Below, 7 point defects in crystals that contain molybdenum with their change in volume per atom and density of states near the Fermi level, each value calculated at the r2SCAN+SOC level in the unnamed code.

```
crystal  crystal structure                      defect  change in volume (%)  DOS within 0.4 eV of the Fermi level (states/eV per atom)
Mo3Sn                Pm-3n  Ga-doped, cell of 32 atoms                  −1.1                                                      0.540
PtMo3                Pm-3n  Ag-doped, cell of 32 atoms                   0.2                                                      0.931
Al5Mo                 R-3c   V-doped, cell of 48 atoms                  −0.2                                                      0.236
BaMoO3    cubic perovskite                       25% K                  −2.0                                                      0.367
TaMoN               P4/nmm                    12.5% As                   5.3                                                      0.249
W4MoN5                Amm2                      25% Zr                   3.4                                                      0.407
MoN                 P6_3mc  Ge-doped, cell of 32 atoms                   1.4                                                      0.434
```

I see no consistent connection between density of states near the Fermi level and change in volume per atom in these data.